### Point defects in crystals that contain tin: outward shift of the neighbours and maximum shift of a host atom

For 10 point defects in crystals that contain tin, the following table gives the outward shift of the neighbours and maximum shift of a host atom as calculated with PBE+D3(BJ) in VASP 6.6.1.

```
crystal    crystal structure                                                                 defect  mean outward shift of neighbours (Å)  max. shift of a host atom (Å)
Sn2Se3S                 P3m1                            Sn vacancy (next to 6 Se), cell of 23 atoms                                -0.064                          1.014
GeSnSeS3                P3m1                              S vacancy (site 3 of 3), cell of 23 atoms                                 0.095                          0.486
Ti3SnS8                P-3m1                      Sn-on-S antisite (next to 3 Ti), cell of 36 atoms                                 0.393                          0.394
NbSnS4                  P2/m                                           Sn vacancy, cell of 23 atoms                                -0.020                          0.280
Pt2SnSe6               P-3m1                                           Sn vacancy, cell of 35 atoms                                -0.087                          0.272
TiSn2Se5S               P3m1                                           Ti vacancy, cell of 35 atoms                                -0.039                          0.204
SnO                   P4/nmm  Sn vacancy, +0.5% biaxial strain in the (001) plane, cell of 31 atoms                                 0.191                          0.191
PtSn2S6                P-3m1                                    Sn-on-Pt antisite, cell of 36 atoms                                 0.164                          0.165
TiSnSeS3                P3m1                                     S-on-Sn antisite, cell of 24 atoms                                -0.103                          0.108
MgSn2O3               P2_1/m                      Mg-on-Sn antisite (site 1 of 2), cell of 24 atoms                                -0.005                          0.053
```

- The Sn-on-S antisite in Ti3SnS8 has the largest outward shift of the neighbours in the table, 0.393 Å, and the S-on-Sn antisite in TiSnSeS3 has the smallest, -0.103 Å.
- The table shows no clear relation between the outward shift of the neighbours and the maximum shift of a host atom.
- Of the crystals in the table, 5 contain selenium. Their mean outward shift of the neighbours is -0.040 Å, that of the others 0.145 Å.